# Estimated Vickers hardness, formation energy and transverse speed of sound for a set of crystals that contain tin

What follows is a table of 12 crystals that contain tin with their estimated Vickers hardness, formation energy and transverse speed of sound, each value calculated with PET-MAD-S 1.6 in UPET.

\begin{tabular}{lrrr}
\hline
crystal & estimated Vickers hardness (GPa) & formation energy (eV/atom) & transverse speed of sound (km/s) \\
\hline
SiGe3Sn2 (Cm) & 4.6 & 0.065 & 2.453 \\
Si6SnC (R3m) & 8.5 & 0.272 & 4.116 \\
Si6Ge7Sn (R3m) & 6.4 & 0.041 & 3.175 \\
Si5Ge8Sn3 (Pmm2) & 5.8 & 0.057 & 2.867 \\
Si5SnC6 (P3m1) & 22.8 & -0.058 & 6.103 \\
SiGe2Sn3 (Cm) & 4.1 & 0.086 & 2.301 \\
Si2Ge3Sn (P3m1) & 5.6 & 0.067 & 2.837 \\
Si3Ge2SnN8 (Pm) & 13.1 & -0.592 & 4.343 \\
Si4SnC (Imm2) & 8.8 & 0.340 & 3.984 \\
Si9GeSn2 (Fmm2) & 5.4 & 0.193 & 3.312 \\
SiSn (wurtzite) & 4.5 & 0.173 & 2.587 \\
Si11Sn5 (Pm) & 5.7 & 0.177 & 3.133 \\
\hline
\end{tabular}

The estimated Vickers hardness ranges from 4.1 GPa for SiGe2Sn3 up to 22.8 GPa for Si5SnC6. The estimated Vickers hardness and the transverse speed of sound broadly go together here, so that a higher estimated Vickers hardness usually comes with a higher transverse speed of sound. Si5Ge8Sn3 and Si9GeSn2 go against the trend. With an estimated Vickers hardness of 5.8 GPa, Si5Ge8Sn3 lies above Si9GeSn2 at 5.4 GPa, while its transverse speed of sound is lower, at 2.867 km/s against 3.312 km/s. The mean estimated Vickers hardness is 13.4 GPa for the 3 crystals that contain carbon and 6.1 GPa for all the others.